The calculations used MACE-MPA-0+D3(BJ) as implemented in MACE. They were carried out for 7 crystals of space group Pmn2_1 that contain nitrogen. The table gives the resulting lattice parameter c, volume per atom, lattice parameter b and density.

| crystal | c (Å) | volume per atom (Å³) | b (Å) | density (g/cm³) |
|---|---|---|---|---|
| Ga2PN | 5.72 | 15.32 | 6.18 | 5.0 |
| AlBN2 | 4.51 | 8.01 | 5.02 | 3.4 |
| ScAlN2 | 4.62 | 11.67 | 6.04 | 3.6 |
| GaInN2 | 5.42 | 13.38 | 5.91 | 6.6 |
| InAlN2 | 5.29 | 12.71 | 5.88 | 5.5 |
| ScBN2 | 4.38 | 8.77 | 5.43 | 4.0 |
| InBN2 | 4.53 | 9.52 | 5.83 | 6.7 |

The table shows a tendency. A larger lattice parameter c usually comes with a larger volume per atom. AlBN2 does not fit this pattern when set beside ScBN2. Its lattice parameter c is larger, 4.51 Å against 4.38 Å. Its volume per atom is smaller, 8.01 Å³ against 8.77 Å³. Split the table into the 3 crystals that contain boron and the others. The mean lattice parameter c is 4.47 Å in the first group. It is 5.26 Å in the second.